We calculated the minimum optical phonon frequency, volume per atom and maximum zone-centre phonon frequency without LO shift of 8 crystals of space group P-6m2 that contain nitrogen with PET-OMat-S in UPET. The table reports the results.

| crystal | min. optical phonon at Γ (cm⁻¹) | volume per atom (Å³) | max. phonon at Γ, no LO shift (cm⁻¹) |
|---|---|---|---|
| Li6AsN | -119.10 | 12.54 | 587.34 |
| Y2MoN2O2 | -84.64 | 13.98 | 605.05 |
| Ta4WN5 | 72.86 | 10.85 | 607.32 |
| TaCoN2 | -35.08 | 10.25 | 612.41 |
| MgGeN2 | -82.90 | 11.39 | 620.89 |
| NbW2CN2 | 138.40 | 10.68 | 640.88 |
| Ta2W3CN4 | 51.17 | 10.72 | 703.03 |
| Ta2CrCN2 | 111.53 | 10.29 | 704.40 |

Crystals with a higher minimum optical phonon frequency tend to have a smaller volume per atom. The tendency does not hold for Ta4WN5 and TaCoN2. Although the minimum optical phonon frequency is higher for Ta4WN5, at 72.86 cm⁻¹ compared with -35.08 cm⁻¹, its volume per atom of 10.85 Å³ is larger than the 10.25 Å³ of TaCoN2. A mean volume per atom of 10.53 Å³ holds for the 4 crystals that contain tantalum. The rest have a mean of 12.15 Å³.

Negative entries in the phonon table are to be read as imaginary frequencies. An imaginary frequency indicates that the structure is unstable in the given form.